Each row of the table is one of 11 crystals of space group P-4m2. The columns give the mean nearest-neighbour distance, band gap and density from BLYP calculations. SIESTA was used for all of them.

| crystal | mean nearest-neighbour distance (Å) | band gap (eV) | density (g/cm³) |
|---|---|---|---|
| HfTiO4 | 1.995 | 2.332 | 7.168 |
| Cd2TeSe | 2.777 | 0.271 | 5.247 |
| ZrGeO4 | 1.991 | 0.533 | 5.423 |
| ZrTiO4 | 2.004 | 2.346 | 4.958 |
| Zn2PCl | 2.508 | 0.164 | 3.023 |
| Zn2SO | 2.161 | 0.625 | 4.433 |
| ZrHfO4 | 2.082 | 4.152 | 7.760 |
| InCuH2O2 | 1.490 | 0.000 | 4.938 |
| HfGeO4 | 1.984 | 0.530 | 7.594 |
| Sr3CaHg2Sn2 | 3.507 | 0.227 | 5.803 |
| GaAl3N4 | 1.933 | 3.281 | 3.801 |

Of all crystals in the table, Sr3CaHg2Sn2 has the largest mean nearest-neighbour distance, at 3.507 Å. The smallest mean nearest-neighbour distance belongs to InCuH2O2, at 1.490 Å. For these crystals, the mean nearest-neighbour distance and the band gap appear unrelated. ZrTiO4 and HfGeO4 have nearly the same mean nearest-neighbour distance: 2.004 Å and 1.984 Å. Their band gap differs clearly: 2.346 eV against 0.530 eV. One known trend applies. Band gaps from BLYP are usually smaller than measured ones. Expect BLYP to give slightly large volumes. The densities follow and come out slightly low.